## Table of band gap, lattice parameter c and volume per atom for crystals of space group C2 that contain selenium

Scope: 15 crystals of space group C2 that contain selenium. Quantities: band gap, lattice parameter c and volume per atom. Method: LDA, run in CP2K 2026.2.

| crystal | band gap (eV) | c (Å) | volume per atom (Å³) |
|---|---|---|---|
| GaAg2BSe2S2 | 1.1 | 5.4163 | 19.30 |
| Ga2Cu2Se3S | 0.3 | 5.4562 | 20.24 |
| Al2Ag2SeS3 | 1.6 | 5.6795 | 20.90 |
| MgZn3Se2S2 | 1.8 | 5.5377 | 21.13 |
| Ga2Ag2SeS3 | 0.6 | 5.7148 | 21.23 |
| Al2Ag2Se3S | 1.3 | 5.7141 | 22.44 |
| Ga2Ag2Se3S | 0.3 | 5.7336 | 22.79 |
| Mg3ZnSe2S2 | 2.3 | 5.6970 | 23.08 |
| Al2GaAg3Se6 | 0.3 | 8.2623 | 23.60 |
| TeSe5 | 0.2 | 7.0060 | 24.62 |
| SnPbSeS | 0.0 | 7.1576 | 25.32 |
| Cd2SeS | 0.6 | 5.9210 | 25.91 |
| SbAsTe2Se | 0.0 | 7.1776 | 28.14 |
| Sn4Pb6Te6SeS3 | 0.0 | 7.5120 | 28.74 |
| Sn4Pb6Te6Se3S | 0.0 | 7.5482 | 29.19 |

Al2GaAg3Se6 has the largest lattice parameter c in the table, 8.2623 Å, and GaAg2BSe2S2 the smallest, 5.4163 Å. The lattice parameter c and the volume per atom tend to rise together. Where the lattice parameter c is larger, the volume per atom is mostly larger. One exception is Al2GaAg3Se6 against Cd2SeS: Al2GaAg3Se6 has the larger lattice parameter c (8.2623 Å against 5.9210 Å), yet its volume per atom is smaller (23.60 Å³ against 25.91 Å³). The 12 crystals that contain sulfur have a mean lattice parameter c of 6.0907 Å. The others average 7.4820 Å.

Caveat: these results do not establish that every crystal here can be made. Some exist only on paper.